## Project table of crystals that contain selenium with band gaps

We ran r2SCAN+D4 calculations in VASP 6.6.1 on 14 crystals that contain selenium and collected their band gaps in the table below. We did not relax the structures again here. They come from an earlier relaxation with PBE+D3(BJ). No calculation is needed for the mean atomic mass: it follows from the chemical formula.

| crystal | structure | band gap (eV) | mean atomic mass (u) |
|---|---|---|---|
| HgSe | P3_221 | 0.868 | 139.8 |
| Ga2In2Se3S | P3m1 | 0.831 | 79.8 |
| Al2Se3 | P-3m1 | 0.661 | 58.2 |
| InBiSe3 | R3m | 0.898 | 112.1 |
| AuSbSeS | R3m | 0.000 | 107.4 |
| Ga2TeSe2 | R3m | 0.000 | 85.0 |
| BiSe | P-3m1 | 0.000 | 144.0 |
| TeSe5 | P1 | 0.503 | 87.1 |
| Bi3Sb3Te6SeS2 | Cm | 0.226 | 126.7 |
| In2Se3 | Pnma | 1.203 | 93.3 |
| GaInSe2 | Pmn2_1 | 0.894 | 85.6 |
| GaInSe2 | P-6m2 | 0.827 | 85.6 |
| AlAgSeO | Pmm2 | 0.000 | 57.5 |
| GaSe | R3m | 1.236 | 74.3 |

In this table, the band gap and the mean atomic mass show no clear relation to each other. The 5 crystals that contain indium have a mean band gap of 0.931 eV. The others average 0.388 eV. Not every crystal listed here need exist outside the calculation. Calculations of this kind do not show whether they can all be made, and some exist only on paper.